Worked example with films with (100) faces: density of states near the Fermi level, work function and mean nearest-neighbour distance

The table below lists the density of states near the Fermi level, work function and mean nearest-neighbour distance of 7 films with (100) faces, all calculated with PBEsol in the unnamed plane-wave code.

| crystal | crystal structure | film | DOS within 0.2 eV of the Fermi level (states/eV per atom) | work function (eV) | mean nearest-neighbour distance (Å) |
|---|---|---|---|---|---|
| TiWO4(100) | Cmmm | 13.3 Å | 0.5 | 4.80 | 1.91 |
| AlBP2(100) | C2/m | 5.9 Å | 0.2 | 4.86 | 2.00 |
| Al2NiPt(100) | I4/mmm | 4.1 Å | 0.6 | 4.85 | 2.49 |
| Y2Ni2Ge(100) | Immm | 8.2 Å | 0.7 | 3.56 | 2.55 |
| Hf2Ge2SbP(100) | – | 8 Å, P at the surface | 0.6 | 4.29 | 2.68 |
| Ta8Pd(100) | – | 10 Å, Ta at the surface | 1.1 | 4.03 | 2.75 |
| Ta8W(100) | I4/mmm | 19.6 Å | 1.0 | 3.91 | 2.76 |

One trend stands out: when the density of states near the Fermi level is higher, the work function is in most cases smaller. Looking closely, Ta8Pd(100) and Y2Ni2Ge(100) do not fit the pattern. The density of states near the Fermi level is 1.1 states/eV per atom for Ta8Pd(100) and 0.7 states/eV per atom for Y2Ni2Ge(100), while the work function is 4.03 eV for Ta8Pd(100) and 3.56 eV for Y2Ni2Ge(100), so the work function of Ta8Pd(100) is larger.